Lattice parameter c, volume per atom and band gap in crystals of space group P-4m2 that contain phosphorus

For 10 crystals of space group P-4m2 that contain phosphorus, the table gives the lattice parameter c, volume per atom and band gap as calculated with revTPSS in VASP 6.6.1.

```
crystal  c (Å)  volume per atom (Å³)  band gap (eV)
InAuP2    4.29                 21.84          0.000
In2PN     5.43                 20.46          0.000
In2SbP    6.24                 30.31          0.000
In2AsP    6.02                 27.20          0.196
Ga2SbP    5.80                 24.25          0.202
Al2SbP    5.84                 24.70          0.644
GaInP2    5.73                 22.97          1.010
Ga2AsP    5.57                 21.54          1.197
Al2AsP    5.58                 21.74          1.247
AlInP2    5.70                 23.01          1.582
```

Crystals with a larger volume per atom mostly have a larger lattice parameter c as well. The tendency fails for InAuP2 against Ga2AsP: the volume per atom of InAuP2 is larger (21.84 Å³ versus 21.54 Å³), and still its lattice parameter c is smaller (4.29 Å versus 5.57 Å). A similar volume per atom does not guarantee a similar lattice parameter c: InAuP2 and Ga2AsP give 21.84 Å³ and 21.54 Å³, but 4.29 Å and 5.57 Å. Splitting the table, we find a mean lattice parameter c of 5.96 Å among the 3 crystals that contain antimony and 5.47 Å among the remaining ones.